**Computed effective hole mass and band gap for crystals that contain oxygen**

Below are calculated values for 9 crystals that contain oxygen. The table gives the effective hole mass and band gap, computed with WC in SIESTA. These calculations start from structures relaxed with a different method, HSE06.

```
crystal            hole mass (mₑ)  band gap (eV)
LaYSi2O7 (C2/m)              2.45          4.628
NaLiTa2O6 (R3)               2.55          3.345
ScZrTaO6 (P4_2nm)            1.97          3.193
BaHfAl2O6 (R32)              1.04          3.191
Ta2O5 (C2/m)                 1.24          3.151
BaZrAl2O6 (R32)              1.03          3.084
BaTiO3 (Amm2)                1.38          2.325
BaTiAl2O6 (R32)              1.01          1.724
GaInAg2O4 (P2/m)             0.72          0.320
```

Crystals with a larger band gap mostly have a larger effective hole mass as well. BaHfAl2O6 and BaTiO3 break the tendency. With 3.191 eV, BaHfAl2O6 has a larger band gap than BaTiO3, which has 2.325 eV. Yet the effective hole mass of BaHfAl2O6, 1.04 mₑ, is smaller than that of BaTiO3, 1.38 mₑ. The band gap ranges from 0.320 eV for GaInAg2O4 to 4.628 eV for LaYSi2O7. Only one element differs along BaTiAl2O6 1.724 eV, BaZrAl2O6 3.084 eV, BaHfAl2O6 3.191 eV, each time one row further down the group. Each step raises the band gap. The band gap of ScZrTaO6 is 3.193 eV, close to the 3.191 eV of BaHfAl2O6. The effective hole mass, however, is 1.97 mₑ for ScZrTaO6 and 1.04 mₑ for BaHfAl2O6.